Each of the 11 crystals that contain titanium in the table has been treated with WC in GPAW 26.7.0, and the volume per atom, density of states near the Fermi level and Fermi velocity given there are the results of these calculations.

```
crystal	structure	volume per atom (Å³)	DOS within 0.2 eV of the Fermi level (states/eV per atom)	mean Fermi velocity (×10⁵ m/s)
TiPt	CsCl type	15.6	1.38	4.0
TiTaW2	Pmmm	16.2	1.23	4.5
TiTaWMo	Cmm2	16.1	1.07	3.9
TiAlCoMo	Pmmm	13.7	1.05	3.1
TiTaC	P3m1	13.2	0.98	2.6
TiTaRu2	P4/mmm	14.9	0.79	3.4
TiGa	P4/mmm	15.2	0.71	4.2
TiTaAl2	I4/mmm	16.0	0.64	3.9
TiAlAg2	P4mm	16.2	0.62	3.9
TiAl2	I4/mmm	15.9	0.51	4.5
TiTaC2	P4/mmm	10.5	0.30	7.0
```

The crystals TiTaWMo and TiAl2 have nearly the same volume per atom (16.1 Å³ and 15.9 Å³), yet they differ clearly in density of states near the Fermi level, with 1.07 states/eV per atom and 0.51 states/eV per atom. No clear relation between volume per atom and density of states near the Fermi level emerges from this table.